# Calculated Debye temperature, bulk modulus and volume per atom across crystals of three elements

Below are 10 crystals of three elements. For each one the table gives the Debye temperature, bulk modulus and volume per atom, as calculated with MACE-MPA-0 in MACE.

```
crystal    structure  elastic Debye temperature (K)  bulk modulus (GPa)  volume per atom (Å³)
GaInSb2         C222                          177.4               47.42                  26.1
Al5As4P          R3m                          386.3               87.01                  22.8
V2ZnSe4       spinel                          237.8               66.73                  21.5
CuPdSn2         P3m1                          204.0               81.28                  20.1
YSc3N          Pm-3m                          370.0               63.12                  19.8
NiIr3Si8        Pmmm                          287.3              178.06                  15.1
V2InN       P6_3/mmc                          373.0              110.95                  12.9
Fe2Ni3Pt2     I4/mmm                          364.4              194.99                  12.8
HfNb3O8         Pmmm                          479.3              217.62                  12.4
LaB5P           P4mm                          571.8              174.09                  11.9
```

On the whole, volume per atom and bulk modulus pull in opposite directions here: where the volume per atom is larger, the bulk modulus is usually lower. Counterexample: Al5As4P, volume per atom 22.8 Å³, bulk modulus 87.01 GPa, against YSc3N, volume per atom 19.8 Å³, bulk modulus 63.12 GPa. The volume per atom is larger for Al5As4P, the bulk modulus higher. The volume per atom of V2InN is 12.9 Å³, almost the same as the 12.8 Å³ of Fe2Ni3Pt2. Their bulk modulus values are clearly apart, though, at 110.95 GPa and 194.99 GPa. For volume per atom, the extremes are GaInSb2 (26.1 Å³), with the largest value, and LaB5P (11.9 Å³), with the smallest value.